## Crystals that contain oxygen: effective electron mass and band gap

The table lists the effective electron mass and band gap of 13 crystals that contain oxygen. All values were calculated with r2SCAN in Quantum ESPRESSO 7.5. The crystal structures were relaxed beforehand with PBEsol.

```
crystal	electron mass (mₑ)	band gap (eV)
NbCuO3 (R3c)	0.730	0.7
La2ZnO4 (I4/mmm)	0.497	0.9
Ba2NiPtO6 (P3m1)	2.156	1.0
Ca2NiPtO6 (P-3m1)	1.119	1.1
NaLaTi2O6 (P4/mmm)	0.637	2.5
Na3BrO (Pm-3m)	0.323	2.5
CaTiO3 (R3m)	0.944	2.9
YAlO3 (cubic perovskite)	0.466	3.5
TiO2 (P3_221)	1.209	4.0
ZrO2 (P4_2/nmc)	0.827	4.7
Sc2O3 (R-3c)	1.672	4.9
LaYAl2O6 (R32)	1.641	5.3
MgSiO3 (R-3)	0.388	6.8
```

Knowing the effective electron mass of a crystal in this table does not help predict its band gap. Of all crystals listed, MgSiO3 has the largest band gap (6.8 eV). NbCuO3 has the smallest band gap (0.7 eV).